### Computed distance to the site's neighbours and change in volume per atom of point defects in crystals that contain indium

We run UPET with PET-OMat-S on 14 point defects in crystals that contain indium and report their calculated distance to the site's neighbours and change in volume per atom in the table.

\begin{tabular}{lrrrr}
\hline
crystal & crystal structure & defect & mean distance to neighbours (Å) & change in volume (\%) \\
\hline
V2InC & P6\_3/mmc & 25\% Cl, +1.5\% biaxial strain in the (0001) plane & 2.5634 & 5.707 \\
AlGa3In2N6 & P3m1 & 4.17\% Ge & 2.3033 & 3.538 \\
In2Ni6BiSb & Pmm2 & 16.7\% Mn & 2.6610 & 2.889 \\
Sc3InN4 & I4/mmm & 25\% C & 2.3142 & 2.502 \\
GaIn5Sb6 & Pm & 20\% Sn & 2.9303 & 1.733 \\
In7Sb5As2 & R3m & 4.76\% Pb & 2.9228 & 0.898 \\
Al3Ga3In2N8 & Pm & Mn-doped, cell of 32 atoms & 2.0226 & 0.860 \\
Al2Ga3InN6 & P-4m2 & Cd-doped, cell of 48 atoms & 2.2173 & 0.259 \\
Al4GaInN6 & P3m1 & O-doped, cell of 36 atoms & 2.0334 & -0.121 \\
In2AsN & P-4m2 & Si-doped, cell of 32 atoms & 2.5932 & -0.240 \\
In & hcp & Al-doped, cell of 36 atoms & 3.3087 & -0.834 \\
GaIn2Sb2As & Imm2 & 25\% Cd & 2.7939 & -1.321 \\
AlInCdO4 & R3m & Ga-doped, cell of 28 atoms & 1.8960 & -1.421 \\
InBP2 & R3m & Zn-doped, cell of 28 atoms & 2.3237 & -2.866 \\
\hline
\end{tabular}

We find no clear link between the distance to the site's neighbours and the change in volume per atom in this set. Splitting the table, we find a mean distance to the site's neighbours of 2.0945 Å for the 5 crystals that contain aluminium and of 2.7124 Å for all others.